Product of resistivity and mean free path, lattice parameter a and Drude plasma energy for a set of crystals of the CsCl type

For 9 crystals of the CsCl type, the product of resistivity and mean free path, lattice parameter a and Drude plasma energy were calculated in the unnamed plane-wave code at the r2SCAN level and are listed below.

```
crystal  resistivity × mean free path (×10⁻¹⁶ Ω m²)  a (Å)  Drude plasma energy (eV)
ScCu                                            9.5  3.235                     5.521
AlCu                                           10.1  2.956                     7.265
AuSn                                            7.7  3.518                     9.335
HfOs                                           27.8  3.245                     4.004
HfRu                                           23.4  3.231                     4.165
TaAl                                            7.0  3.207                     6.386
LiPd                                           10.5  2.959                     7.166
NaSr                                           16.1  4.541                     4.734
InSb                                            7.3  3.777                     9.476
```

No clear relation between Drude plasma energy and lattice parameter a shows up in this table. Lattice parameter a ranges from 2.956 Å for AlCu up to 4.541 Å for NaSr.